# Results for crystals of three elements: shear modulus, bulk modulus and minimum optical phonon frequency

For 10 crystals of three elements, the shear modulus, bulk modulus and minimum optical phonon frequency were computed at the revPBE level with SIESTA 5.4.2. The table gives the results.

| crystal | structure | shear modulus (GPa) | bulk modulus (GPa) | min. optical phonon at Γ (cm⁻¹) |
|---|---|---|---|---|
| ScGaO3 | cubic perovskite | 21 | 99 | -214 |
| YIn2N3 | P-3m1 | 82 | 144 | 91 |
| WMoN2 | P3m1 | 67 | 275 | 91 |
| ScGaO3 | R32 | 75 | 170 | 157 |
| InBN2 | P-4m2 | 104 | 192 | 239 |
| CaPbO2 | Pmma | 30 | 68 | 73 |
| Al3SbAs2 | Imm2 | 36 | 58 | 78 |
| TaIrO4 | Cmmm | 70 | 243 | 37 |
| AlMoN2 | P-3m1 | 197 | 277 | 217 |
| CaAg2O2 | C2/c | 12 | 39 | 43 |

In most pairs of crystals, the one with the higher shear modulus also has the higher minimum optical phonon frequency. TaIrO4 and CaPbO2 go against this tendency. TaIrO4 has the higher shear modulus (70 GPa against 30 GPa), yet its minimum optical phonon frequency, 37 cm⁻¹, is lower than that of CaPbO2, 73 cm⁻¹. Imaginary phonon frequencies appear in the table with a minus sign. A structure that has one is not stable in the form computed here.